Calculations with LDA in FLEUR were carried out for 8 crystals that contain samarium, and the resulting degree of spin polarisation near the Fermi level, density of states near the Fermi level and net spin moment per atom are tabulated below. Structures relaxed beforehand with PBEsol were used. The mean atomic mass is not a calculated result but follows from the formula.

```
crystal           structure  mean atomic mass (u)  degree of spin polarisation (%)  DOS within 0.2 eV of the Fermi level (states/eV per atom)  net moment per atom (μB)
SmO               rock salt                  83.2                            95.39                                                      3.965                     2.884
SmCuSn               P6_3mc                 110.9                            86.05                                                      3.932                     1.837
SmInRh2Bi              I4mm                 136.0                            81.24                                                      2.588                     1.188
SmNiO3     cubic perovskite                  51.4                            89.48                                                      1.822                     0.965
SmRuSi               P4/nmm                  93.2                            90.49                                                      4.457                     1.990
SmMn2Si2             I4/mmm                  63.3                            73.49                                                      2.486                     1.707
SmS               rock salt                  91.2                            96.03                                                      4.636                     2.915
Sm2O3                 P-3m1                  69.7                           100.00                                                      3.107                     2.000
```

Crystals with a higher density of states near the Fermi level tend to have a larger net spin moment per atom as well. An exception is SmCuSn: its density of states near the Fermi level is higher than that of Sm2O3 (3.932 states/eV per atom against 3.107 states/eV per atom), yet its net spin moment per atom is smaller (1.837 μB against 2.000 μB).